## Calculated band gap and volume per atom for crystals that contain chlorine

Table of band gap and volume per atom, calculated with RPBE+D3 in GPAW, covering 7 crystals that contain chlorine. Mean atomic masses were taken from the formulae and are not outputs of the runs.

```
crystal     structure  mean atomic mass (u)  band gap (eV)  volume per atom (Å³)
NaClO4           Cmcm                    20           5.52                  14.3
Be2BiCl          P3m1                    66           0.00                  21.0
NaLiCl2O8        Amm2                    19           5.57                  13.4
Mg2PCl           P3m1                    29           1.87                  21.6
AgCl        rock salt                    72           1.09                  22.3
Na2CuBr2Cl       P3m1                    51           1.53                  23.4
CuAg2Br2Cl       P3m1                    79           0.17                  21.9
```

- Range of band gap: from 0.00 eV for Be2BiCl up to 5.57 eV for NaLiCl2O8.
- Where the band gap is larger, the mean atomic mass tends to be lower.
- AgCl goes against this: its band gap is larger than that of Be2BiCl (1.09 eV against 0.00 eV), yet its mean atomic mass of 72 u is higher than the 66 u of Be2BiCl.
- The 3 crystals that contain sodium have a mean band gap of 4.21 eV, the others one of 0.78 eV.

Expect the RPBE+D3 band gaps to be on the small side compared with measured ones.